Using SIESTA with PW91, we computed the minimum direct gap and electron affinity of 8 films that contain zinc. The table gives the values. Before these calculations, all structures had already been relaxed with PBE.

```json
[
  {"crystal": "ZnWO4(001)", "crystal structure": "P2/c", "film": "5.0 Å", "minimum direct gap (eV)": 3.813, "electron affinity (eV)": 3.866},
  {"crystal": "Mg5ZnO6(100)", "crystal structure": "C2/m", "film": "9.0 Å", "minimum direct gap (eV)": 1.687, "electron affinity (eV)": 2.522},
  {"crystal": "MgZn2SeS2(11-20)", "crystal structure": "P3m1", "film": "4.0 Å", "minimum direct gap (eV)": 3.135, "electron affinity (eV)": 2.936},
  {"crystal": "ZnP2O6(001)", "crystal structure": "C2/c", "film": "4.7 Å", "minimum direct gap (eV)": 2.885, "electron affinity (eV)": 5.218},
  {"crystal": "ZnSiN2(11-20)", "crystal structure": "R3m", "film": "4.6 Å", "minimum direct gap (eV)": 1.441, "electron affinity (eV)": 4.413},
  {"crystal": "ZnBeO2(11-20)", "crystal structure": "P3m1", "film": "7.4 Å", "minimum direct gap (eV)": 2.624, "electron affinity (eV)": 3.341},
  {"crystal": "Zn5SeS4(11-20)", "crystal structure": "R3m", "film": "3.9 Å", "minimum direct gap (eV)": 3.179, "electron affinity (eV)": 3.039},
  {"crystal": "CaZn2As2(10-11)", "crystal structure": "P-3m1", "film": "6.4 Å", "minimum direct gap (eV)": 1.157, "electron affinity (eV)": 3.651}
]
```

The largest minimum direct gap in the table was found for ZnWO4(001), at 3.813 eV. The smallest minimum direct gap was that of CaZn2As2(10-11), at 1.157 eV. No clear trend linked the minimum direct gap to the electron affinity in this set of crystals.